Below are distance to the site's neighbours and substitution energy of 16 point defects in crystals that contain sulfur. All values were calculated with SevenNet-0 in SevenNet 0.13.0.

```
crystal,crystal structure,defect,mean distance to neighbours (Å),substitution energy (eV)
Al4Te2SeS,–,"I-doped, sheet, cell of 32 atoms",2.940,0.3
FeCu2GeS4,I-42m,"Sb-doped, cell of 32 atoms",2.552,0.7
GeS,–,"I-doped, sheet, cell of 32 atoms",2.989,0.1
Zn6TeSeS4,R3,"Al-doped, cell of 24 atoms",2.382,-0.2
ZnS,P6_3mc,"Co-doped, cell of 32 atoms",2.324,1.6
Zr2CS,P6_3/mmc,"N-doped, cell of 32 atoms",2.328,-1.1
PtS,P4_2/mmc,"P-doped, −0.75% biaxial strain in the (001) plane, cell of 32 atoms",2.293,-0.2
Sr3Sc2Cu2S2O5,I4/mmm,"Se-doped, cell of 28 atoms",2.610,0.1
GeS2,I-42d,"Si-doped, cell of 48 atoms",2.149,-1.0
Cu2ZnSnS4,I-4,"Sb-doped, cell of 32 atoms",2.561,0.9
CdAg2SnSe2S2,Fmm2,"As-doped, cell of 32 atoms",2.565,0.9
Pt3Se5S,–,"N-doped, sheet, cell of 36 atoms",2.058,2.5
Zn6SeS5,P3m1,"Cl-doped, cell of 48 atoms",2.555,0.1
HgS,zinc blende,"N-doped, cell of 32 atoms",2.205,3.2
Zn3TeSeS,P3m1,"Bi-doped, cell of 36 atoms",2.686,2.2
Ni3S4,Fd-3m,"Mg-doped, cell of 28 atoms",2.373,-0.5
```

- The largest distance to the site's neighbours belongs to I-doped GeS (2.989 Å), the smallest distance to the site's neighbours to N-doped Pt3Se5S (2.058 Å).
- Here substitution energy says little about distance to the site's neighbours.
- Distance to the site's neighbours averages 2.669 Å over the 3 crystals that contain tellurium and 2.428 Å over the remaining ones.

All defects are neutral, with energies referred to atoms exchanged with the pure elements.